The 6 point defects in crystals that contain lithium in the table come with their change in volume per atom and density of states near the Fermi level. These are PW91 results from SIESTA.

| crystal | crystal structure | defect | change in volume (%) | DOS within 0.4 eV of the Fermi level (states/eV per atom) |
|---|---|---|---|---|
| LiCo2S2O2 | Cm | 25% P | 8.05 | 0.6 |
| Li | bcc | La-doped, cell of 54 atoms | 2.10 | 0.5 |
| Li2AlAg | F-43m | Zn-doped, cell of 32 atoms | -0.46 | 0.3 |
| Li7Pb2 | Cmmm | Sb-doped, cell of 36 atoms | -1.11 | 0.2 |
| Li3Ag5 | P3m1 | 20% Zn | -2.34 | 0.3 |
| BaNaLi4Si2 | Pmm2 | 25% Ga | -2.74 | 0.3 |

Crystals with a larger change in volume per atom mostly have a higher density of states near the Fermi level as well. An example against the trend: Sb-doped Li7Pb2 has a change in volume per atom of -1.11 %, BaNaLi4Si2 with 25% Ga one of -2.74 %. The density of states near the Fermi level of Sb-doped Li7Pb2 is 0.2 states/eV per atom, which is lower than 0.3 states/eV per atom for BaNaLi4Si2 with 25% Ga. Of all entries, LiCo2S2O2 with 25% P has the largest change in volume per atom, 8.05 %. BaNaLi4Si2 with 25% Ga has the smallest one, -2.74 %.